## Computed formation energy and volume per atom for crystals of space group Pm

Here are 17 crystals of space group Pm, each with its formation energy and volume per atom. The numbers come from calculations with PET-OMAD-S, run in UPET 0.3.1.

```
crystal        formation energy (eV/atom)  volume per atom (Å³)
Sc4GaInN6                           −1.36                 11.12
ZrSi2N4                             −1.15                 12.10
Al6AsN5                             −1.07                 12.06
ZrTi3Si2Ge2                         −0.80                 15.78
HfNb3Si4                            −0.74                 15.51
Pt2Ir2Si3Ge                         −0.69                 14.80
Pd4Si3Ge                            −0.59                 14.85
RbAuH2S2                            −0.36                 21.10
SiGeSnN4                            −0.36                 13.01
Al2In4AsP5                          −0.31                 24.02
Cd3Pd3Sb2                           −0.27                 19.16
Ga3InSbAs2P                         −0.20                 24.75
MgZnGe2Te6                          −0.17                 28.13
AlIn5Sb4As2                         −0.11                 31.42
Al2Ga3In5Sb10                       −0.09                 31.60
Ge2SnN4                             −0.02                 13.54
Si4Ge3Sn                             0.06                 22.59
```

Crystals with a higher formation energy tend to have a larger volume per atom as well. Ge2SnN4 and RbAuH2S2 break the pattern. The formation energy of Ge2SnN4, −0.02 eV/atom, is higher than the −0.36 eV/atom of RbAuH2S2. Even so, its volume per atom is smaller: 13.54 Å³ against 21.10 Å³. The tendency also breaks down for SiGeSnN4 and ZrTi3Si2Ge2. With −0.36 eV/atom, SiGeSnN4 has a higher formation energy than ZrTi3Si2Ge2, which has −0.80 eV/atom. Even so, the volume per atom of SiGeSnN4 is smaller, at 13.01 Å³ versus 15.78 Å³. The 4 crystals that contain antimony have a mean volume per atom of 26.73 Å³. The others average 16.82 Å³. Of all the crystals here, Al2Ga3In5Sb10 has the largest volume per atom, at 31.60 Å³. Sc4GaInN6 has the smallest, at 11.12 Å³.